**Crystals of three elements: Young's modulus and mean nearest-neighbour distance**

The table below lists the Young's modulus and mean nearest-neighbour distance of 12 crystals of three elements, all calculated with PBEsol in the unnamed code.

| crystal | Young's modulus (GPa) | mean nearest-neighbour distance (Å) |
|---|---|---|
| LaSbO3 (R3m) | 39 | 2.0481 |
| GaInSe3 (R32) | 50 | 2.6113 |
| Ca2ClF3 (R3m) | 61 | 2.3462 |
| SnSiO4 (P-3m1) | 69 | 1.7314 |
| Pd5PtSi3 (Amm2) | 167 | 2.4443 |
| AgRu2W (Heusler) | 179 | 2.6704 |
| HfCuN2 (P3m1) | 199 | 1.9967 |
| Co3Ni2Si10 (C2/m) | 216 | 2.2852 |
| TaVW2 (P4/mmm) | 225 | 2.7158 |
| IrW3O8 (Immm) | 273 | 1.9712 |
| V4SiC3 (P6_3/mmc) | 400 | 2.0882 |
| VW3N4 (P-6m2) | 536 | 2.1356 |

Of the crystals in the table, TaVW2 has the largest mean nearest-neighbour distance, at 2.7158 Å, and SnSiO4 has the smallest mean nearest-neighbour distance, at 1.7314 Å. Knowing the mean nearest-neighbour distance of a crystal here tells us little about its Young's modulus.